Electron affinity and minimum direct gap of films with (11-20) faces, calculated values

Below are 8 films with (11-20) faces with their electron affinity and minimum direct gap. The values were calculated with PBEsol, using ABINIT.

| crystal | crystal structure | film | electron affinity (eV) | minimum direct gap (eV) |
|---|---|---|---|---|
| ScN(11-20) | P6_3/mmc | 9.2 Å | 2.316 | 0.76 |
| CaPbTe2(11-20) | R-3m | 4.5 Å | 2.917 | 2.29 |
| CsNbF6(11-20) | R-3 | 4.0 Å | 3.681 | 5.72 |
| GaInSb2(11-20) | P3m1 | 4.4 Å | 3.812 | 1.26 |
| TaAgO3(11-20) | R-3c | 10.9 Å | 3.824 | 1.95 |
| GaP(11-20) | wurtzite | 15.3 Å | 3.961 | 1.62 |
| GeS(11-20) | R3m | 9.4 Å | 4.045 | 0.83 |
| ZnHg4Se5(11-20) | R3m | 6.4 Å | 4.519 | 0.85 |

The electron affinity does not follow the minimum direct gap in any clear way in this set.